The table below gives the electron affinity and band gap of 7 films with (10-10) faces, all calculated with PBEsol+D3(BJ) in GPAW. The geometries come from a prior relaxation with PBE.

| crystal | crystal structure | film | electron affinity (eV) | band gap (eV) |
|---|---|---|---|---|
| ZnO(10-10) | wurtzite | 11.4 Å | 5.1 | 0.9 |
| Cd3Te2S(10-10) | – | 12 Å, S at the surface | 4.7 | 0.9 |
| Cd3Te2Se(10-10) | – | 12 Å, Se at the surface | 4.5 | 1.0 |
| InP(10-10) | wurtzite | 14.6 Å | 4.4 | 0.8 |
| CdTe(10-10) | – | 12 Å, Te at the surface | 4.2 | 1.1 |
| AlN(10-10) | wurtzite | 10.8 Å | 3.1 | 2.6 |
| SiC(10-10) | P6_3mc | 10.7 Å, H-capped | 2.3 | 2.5 |

AlN(10-10) has the largest band gap in the table (2.6 eV). The smallest band gap belongs to InP(10-10) (0.8 eV). There is a tendency for the electron affinity to be smaller in crystals whose band gap is larger.

Compare ZnO(10-10) with InP(10-10): band gap 0.9 eV against 0.8 eV, electron affinity 5.1 eV against 4.4 eV. The band gap of ZnO(10-10) is larger, and still its electron affinity is larger. The mean band gap is 1.0 eV for the 3 crystals that contain tellurium and 1.7 eV for the remainder.